**Calculated ionisation energy, mean nearest-neighbour distance and minimum direct gap for films that contain gallium**

For 7 films that contain gallium, ionisation energy, mean nearest-neighbour distance and minimum direct gap were calculated with PBE using GPAW. The results are given below.

```
crystal              crystal structure                     film  ionisation energy (eV)  mean nearest-neighbour distance (Å)  minimum direct gap (eV)
AlGa2Sb2As(010)                   Imm2                    8.6 Å                    4.68                                 2.58                    0.806
Li5Ga5Te8Se2(11-20)                  –  11 Å, Se at the surface                    5.22                                 2.53                    0.732
AlGa2As3(010)                     Imm2                   12.2 Å                    5.10                                 2.48                    1.206
GaAlAs2(100)                     P-4m2                   18.3 Å                    5.09                                 2.48                    1.136
Al2Ga3As5(100)                    Imm2                    4.1 Å                    5.40                                 2.43                    1.770
Ga2AsP(110)                          –    8 Å, P at the surface                    5.14                                 2.41                    1.246
Ga2SeS2(100)                      Imm2                    5.6 Å                    5.92                                 2.27                    1.755
```

In general, where the mean nearest-neighbour distance is larger, the minimum direct gap is smaller. AlGa2Sb2As(010) and Li5Ga5Te8Se2(11-20) deviate from this tendency. AlGa2Sb2As(010) has the larger mean nearest-neighbour distance of the two (2.58 Å against 2.53 Å), yet its minimum direct gap is larger than that of Li5Ga5Te8Se2(11-20) (0.806 eV against 0.732 eV). The largest value of minimum direct gap is found for Al2Ga3As5(100), the smallest for Li5Ga5Te8Se2(11-20). The two values are 1.770 eV and 0.732 eV.